Table of minimum optical phonon frequency, maximum zone-centre phonon frequency without LO shift and density: crystals of space group Pmmm

For 14 crystals of space group Pmmm, the minimum optical phonon frequency, maximum zone-centre phonon frequency without LO shift and density below were computed with SevenNet-l3i5 using SevenNet 0.13.0.

```
crystal      min. optical phonon at Γ (cm⁻¹)  max. phonon at Γ, no LO shift (cm⁻¹)  density (g/cm³)
Ni3Pd3Si2                              48.61                                 272.5            8.963
KNaNbVO6                             -512.07                                 820.7            4.137
ZrSi2PbO8                            -323.24                                 830.0            5.961
Cd3CS                                 -57.73                                 653.2            5.947
Zr3Ti3In2C2                            73.20                                 545.5            6.505
TaCoNiIr                               84.63                                 226.7           15.317
Al4CoNi2Rh                             97.25                                 355.0            6.419
CoNiIrW                                79.15                                 258.7           15.791
Al8CuPtRu6                             51.76                                 383.7            8.170
SiGe2PbO8                             -56.80                                 832.2            6.672
CoNiRu2                                34.31                                 265.8           10.806
Pd2Pt2SiGe                             68.92                                 339.0           11.895
KNaNbSbO6                            -111.91                                 829.6            4.802
MnFe2Co5Pt4                           -55.70                                 239.7           13.557
```

- Broadly, density and maximum zone-centre phonon frequency without LO shift run opposite, so a higher density usually means a lower maximum zone-centre phonon frequency without LO shift.
- The trend fails for SiGe2PbO8 against Cd3CS. With the higher density (6.672 g/cm³ against 5.947 g/cm³), SiGe2PbO8 has the higher maximum zone-centre phonon frequency without LO shift (832.2 cm⁻¹ against 653.2 cm⁻¹).
- CoNiIrW has the highest density in the table, 15.791 g/cm³, and KNaNbVO6 the lowest, 4.137 g/cm³.

Any negative phonon frequency in the table is an imaginary one, and its presence means that this form of the structure is not stable.